This table holds the formation energy and density of 9 crystals of space group P-62m that contain copper, calculated with MACE-MPA-0 in MACE.

| crystal | formation energy (eV/atom) | density (g/cm³) |
|---|---|---|
| Sc3CuSe2S3 | -1.19 | 2.8 |
| Sc3CuTe2S3 | -1.02 | 3.1 |
| Zr3Al3NiCu2 | -0.53 | 6.1 |
| Zr3Al3Cu2Rh | -0.60 | 6.3 |
| Zr3Al3Cu2Pd | -0.55 | 6.3 |
| MnCuP | -0.18 | 6.6 |
| Cu2Si | -0.01 | 7.0 |
| Zr3Al3Cu2Pt | -0.65 | 7.2 |
| InCu5 | 0.01 | 8.8 |

Sorting by formation energy roughly sorts by density too, since higher formation energies tend to come with higher densities. Zr3Al3NiCu2 and Zr3Al3Cu2Pt go against this. Zr3Al3NiCu2 has the higher formation energy of the two, -0.53 eV/atom compared with -0.65 eV/atom, but its density, 6.1 g/cm³, is lower than the 7.2 g/cm³ of Zr3Al3Cu2Pt. Of all entries, InCu5 comes out with the highest density (8.8 g/cm³). The lowest density is that of Sc3CuSe2S3, at 2.8 g/cm³.